The volume per atom, estimated Vickers hardness, maximum zone-centre phonon frequency without LO shift and Poisson's ratio of crystals that contain phosphorus

Using tblite at the GFN1-xTB level, the volume per atom, estimated Vickers hardness, maximum zone-centre phonon frequency without LO shift and Poisson's ratio were worked out for 9 crystals that contain phosphorus, as the table shows.

| crystal | volume per atom (Å³) | estimated Vickers hardness (GPa) | max. phonon at Γ, no LO shift (cm⁻¹) | Poisson's ratio |
|---|---|---|---|---|
| In6AsP5 (P3m1) | 26.9 | 3.48 | 352 | 0.342 |
| AlIn4AsP4 (Imm2) | 25.5 | 3.51 | 367 | 0.343 |
| AlGa3SbP3 (Pmm2) | 23.4 | 4.51 | 369 | 0.307 |
| Al2Ga4As3P3 (Pm) | 22.6 | 4.90 | 380 | 0.277 |
| Al3Ga5As4P4 (Cm) | 22.5 | 4.86 | 398 | 0.267 |
| Al4Ga4As3P5 (Cm) | 22.1 | 5.24 | 385 | 0.273 |
| Al8As7P (Pmm2) | 21.6 | 4.34 | 407 | 0.316 |
| Al4Ga4P7N (Cm) | 20.8 | 5.69 | 415 | 0.272 |
| B5SbAs2P2 (Imm2) | 13.2 | 17.72 | 753 | 0.192 |

Where the Poisson's ratio was higher, the estimated Vickers hardness was usually lower. Not every pair followed this tendency. Al4Ga4As3P5 had the higher Poisson's ratio (0.273 against 0.267 for Al3Ga5As4P4), yet its estimated Vickers hardness was higher: 5.24 GPa against 4.86 GPa. The estimated Vickers hardness ranged from 3.48 GPa for In6AsP5 to 17.72 GPa for B5SbAs2P2. It should be kept in mind that such calculations could not settle whether all of these crystals were makeable, as some existed only on paper.